## Calculated maximum atomic spin moment and density of states near the Fermi level for point defects in crystals that contain barium

We report the maximum atomic spin moment and density of states near the Fermi level of 10 point defects in crystals that contain barium. All values were computed with PBEsol in the unnamed code.

| crystal | crystal structure | defect | max. spin moment of an atom (μB) | DOS within 0.4 eV of the Fermi level (states/eV per atom) |
|---|---|---|---|---|
| Ba2Mn2Bi2O | P6_3/mmc | 25% Ga | 3.51 | 0.4 |
| Ba3FeBi2O9 | P-3m1 | O vacancy (next to 1 Fe), cell of 29 atoms | 2.50 | 0.2 |
| Ba2MnFeO6 | P4/mmm | 8.33% F | 2.83 | 0.3 |
| Ba2IrO4 | I4/mmm | Fe-doped, cell of 35 atoms | 3.63 | 0.4 |
| BaRuO3 | cubic perovskite | Pb-doped, cell of 35 atoms | 0.78 | 0.7 |
| BaCu3O4 | Cmmm | In-doped, cell of 32 atoms | 0.38 | 0.3 |
| Ba2ZrRuO6 | P4/mmm | Cs-doped, cell of 40 atoms | 0.44 | 0.4 |
| BaMn2P2 | I4/mmm | C-doped, cell of 25 atoms | 1.25 | 0.7 |
| Ba2MgInGe2 | Pmm2 | Mn-doped, cell of 24 atoms | 3.38 | 0.5 |
| Ba2TiRuO6 | Fm-3m | Ta-doped, cell of 40 atoms | 0.93 | 0.3 |

Knowing the maximum atomic spin moment of a crystal here does not indicate its density of states near the Fermi level in any clear way. The maximum atomic spin moment reaches its maximum of 3.63 μB for Fe-doped Ba2IrO4. Its minimum, 0.38 μB, belongs to In-doped BaCu3O4. The 3 crystals that contain ruthenium have a mean maximum atomic spin moment of 0.72 μB. The remaining crystals average 2.50 μB.